The longitudinal speed of sound and formation energy of 18 crystals of space group C222 are given in the table. All of them were obtained from calculations with SevenNet-l3i5 in SevenNet 0.13.0.

```
crystal       longitudinal speed of sound (km/s)  formation energy (eV/atom)
Zr3HfO8                                      6.5                      −3.389
Zr2CoNi3Si4                                  6.4                      −0.829
Hf2SiGeO8                                    6.4                      −2.678
ZrHfGe2O8                                    6.3                      −2.414
W2MoSi6                                      6.0                      −0.360
ZrHfNb2O8                                    6.0                      −2.881
YCo2Ni2B                                     5.6                      −0.396
Hf2TiO6                                      4.8                      −3.188
Al5InSb2As4                                  4.7                      −0.329
HfTa2Ge6                                     4.6                      −0.314
AlIn5Sb2As4                                  3.7                      −0.226
GaInSb2                                      3.2                       0.025
AlGaIn4Bi4P2                                 3.2                      −0.013
CoNiSn8                                      3.1                      −0.087
CoCuSn8                                      3.0                      −0.038
NiPdSn8                                      2.9                      −0.169
NiCuSn8                                      2.9                      −0.042
NiAuSn8                                      2.7                      −0.092
```

The longitudinal speed of sound and the formation energy mostly move in opposite directions here, with a higher longitudinal speed of sound usually meaning a lower formation energy. The tendency does not hold for GaInSb2 and NiAuSn8. Although GaInSb2 has a higher longitudinal speed of sound (3.2 km/s against 2.7 km/s), its formation energy (0.025 eV/atom) is higher than that of NiAuSn8 (−0.092 eV/atom). The formation energy is highest for GaInSb2 (0.025 eV/atom) and lowest for Zr3HfO8 (−3.389 eV/atom). Although Zr3HfO8 and Zr2CoNi3Si4 hardly differ in longitudinal speed of sound (6.5 km/s, 6.4 km/s), they differ clearly in formation energy (−3.389 eV/atom, −0.829 eV/atom).